**Films with (11-20) faces that contain germanium: minimum direct gap, electron affinity and ionisation energy**

We compute the minimum direct gap, electron affinity and ionisation energy of 12 films with (11-20) faces that contain germanium with r2SCAN, using GPAW 26.7.0, and collect the results in the table. A relaxation with PBEsol precedes these calculations and fixes the structures.

```
crystal,crystal structure,film,minimum direct gap (eV),electron affinity (eV),ionisation energy (eV)
SiGe3(11-20),P3m1,"11.8 Å, H-capped",1.4,3.4,4.6
Ge(11-20),P6_3/mmc,"8.0 Å, H-capped",2.0,3.1,4.8
SiGe2C(11-20),P3m1,7.1 Å,0.3,4.3,4.6
BeGeAs2(11-20),R3m,3.8 Å,1.5,4.4,5.6
Si2Ge5C(11-20),P3m1,7.5 Å,0.8,4.5,5.1
SiGeSn2(11-20),R3m,"8.6 Å, H-capped",1.4,3.4,4.7
SnGeSiC(11-20),P3m1,7.4 Å,0.5,4.3,4.7
Si2GeC(11-20),P3m1,6.8 Å,0.7,4.4,4.6
GeTe(11-20),–,"10 Å, Ge at the surface",0.7,4.2,4.9
SiGe(11-20),wurtzite,"5.8 Å, H-capped",2.9,2.8,5.3
Ge3Pb2Te5(11-20),–,"10 Å, Pb at the surface",0.4,3.7,4.0
SiGe2Sn(11-20),P3m1,"4.1 Å, H-capped",3.1,2.7,5.6
```

Where the minimum direct gap is larger, the ionisation energy is usually higher too. SiGe3(11-20) and GeTe(11-20) run against this tendency: SiGe3(11-20) has the larger minimum direct gap of the two (1.4 eV against 0.7 eV), yet its ionisation energy, 4.6 eV, is lower than that of GeTe(11-20), 4.9 eV. A similar exception appears for Ge(11-20) and Si2Ge5C(11-20): the minimum direct gap of Ge(11-20) is larger than that of Si2Ge5C(11-20) (2.0 eV against 0.8 eV), but the ionisation energy of Ge(11-20) is lower (4.8 eV against 5.1 eV).